### Results for crystals of space group Cmmm: Debye temperature and bulk modulus

The table below lists the Debye temperature and bulk modulus of 19 crystals of space group Cmmm, which we calculate with PBEsol in the unnamed code.

```
crystal,elastic Debye temperature (K),bulk modulus (GPa)
GaIn3Te4,182.1,49
Ta2S5,308.9,81
In3Ni2Au,269.5,112
In3CoNi2,343.0,123
TaAl6W,491.4,146
CoIr2Sn3,330.1,165
LaWO4,356.2,173
LuGaB4,562.1,174
Al3FeNi4,448.0,178
TaNb,265.9,196
YSc4GaN6,767.6,199
ZrHfCo4Si4,543.4,203
V5Si,458.4,203
HfGeO4,566.1,225
Zr3VC4,749.5,249
Hf3NbN4,541.8,292
IrRuO4,506.7,293
Co2WMo,460.8,295
Mo4C3,689.6,339
```

YSc4GaN6 has the highest Debye temperature in the table, 767.6 K, and GaIn3Te4 has the lowest, 182.1 K. The bulk modulus and the Debye temperature largely go together: a higher bulk modulus usually comes with a higher Debye temperature. Compared with YSc4GaN6, Co2WMo has a higher bulk modulus, 295 GPa against 199 GPa, but a Debye temperature that is lower, 460.8 K against 767.6 K.